Calculations with PBEsol in Quantum ESPRESSO gave maximum shift of a host atom, outward shift of the neighbours, maximum gap near the Fermi level and defect formation energy for 7 chlorine vacancies, as tabulated below.

```
crystal   crystal structure                                                                  defect  max. shift of a host atom (Å)  mean outward shift of neighbours (Å)  max. gap near the Fermi level (eV)  defect formation energy (eV)
SrCl2              fluorite                                            Cl vacancy, cell of 23 atoms                          0.042                                 −0.01                               3.986                          0.62
Cs2SbCl6           I4_1/amd                              Cl vacancy (site 3 of 4), cell of 35 atoms                          0.315                                 −0.19                               2.169                          1.01
CsAuCl3              I4/mmm                              Cl vacancy (site 1 of 2), cell of 29 atoms                          0.526                                  0.00                               0.978                          1.95
K2PdCl4              P4/mmm  Cl vacancy, +0.75% biaxial strain in the (001) plane, cell of 27 atoms                          0.222                                  0.11                               1.697                          2.51
PbCl2              fluorite                                            Cl vacancy, cell of 23 atoms                          0.083                                  0.04                               2.819                          3.26
NaMnCl3                 R-3                                            Cl vacancy, cell of 29 atoms                          0.506                                  0.30                               1.508                          3.69
Li3ClO                Pm-3m                                            Cl vacancy, cell of 39 atoms                          0.010                                 −0.01                               2.363                          4.46
```

Maximum gap near the Fermi level generally runs against maximum shift of a host atom: crystals whose maximum shift of a host atom is larger mostly have a smaller maximum gap near the Fermi level. The tendency does not hold for the Cl vacancy in SrCl2 and the Cl vacancy in Li3ClO. With maximum shift of a host atom values of 0.042 Å and 0.010 Å, the maximum gap near the Fermi level of the Cl vacancy in SrCl2 is larger: 3.986 eV against 2.363 eV. Values of maximum shift of a host atom range from 0.010 Å for the Cl vacancy in Li3ClO to 0.526 Å for the Cl vacancy in CsAuCl3.

Energies are for neutral defects, referenced to the pure elements as the source and sink of atoms.